Crystals that contain phosphorus: calculated Drude plasma energy and basal-plane product of resistivity and mean free path

Consider the 14 crystals that contain phosphorus in the table below, whose Drude plasma energy and basal-plane product of resistivity and mean free path have been obtained from PBEsol calculations run in VASP 6.6.1. Note that the column for the mean atomic mass comes from the formula alone and not from the calculations.

```
crystal,Drude plasma energy (eV),basal-plane product of resistivity and mean free path (×10⁻¹⁶ Ω m²),mean atomic mass (u)
NbAlPC (P3m1),4.267,20.920,40.72
BaFe2P2 (I4/mmm),3.004,17.130,62.19
LaNi2P2 (I4/mmm),4.069,16.645,63.65
BaMn2P2 (I4/mmm),3.027,15.533,61.83
CdCuP (P6_3/mmc),4.807,15.407,68.98
CaCo2P2 (I4/mmm),3.945,14.093,43.98
HfTiPC (P4/mmm),5.191,13.110,67.34
TaWMoP3 (R3),4.958,13.101,92.28
TiNbPC (R3m),3.396,13.047,45.94
Zr2PC (P-3m1),3.702,12.448,56.36
In2SbP (R-3m),6.602,10.539,95.59
GaInP2 (R-3m),7.045,8.380,61.62
Ga2AsP (R-3m),7.856,8.294,61.34
VP2 (P6/mmm),9.148,4.797,37.63
```

Broadly speaking, the crystals with a larger basal-plane product of resistivity and mean free path are those with a lower Drude plasma energy, though the link is a tendency rather than a rule. One exception is NbAlPC compared with TiNbPC. Its basal-plane product of resistivity and mean free path of 20.920 ×10⁻¹⁶ Ω m² exceeds the 13.047 ×10⁻¹⁶ Ω m² of TiNbPC, while its Drude plasma energy of 4.267 eV is higher than the 3.396 eV of TiNbPC. A second exception appears when CdCuP is compared with Zr2PC. CdCuP has the larger basal-plane product of resistivity and mean free path (15.407 ×10⁻¹⁶ Ω m² against 12.448 ×10⁻¹⁶ Ω m²), yet its Drude plasma energy of 4.807 eV is higher than the 3.702 eV found for Zr2PC. The Drude plasma energy ranges from 3.004 eV for BaFe2P2 up to 9.148 eV for VP2.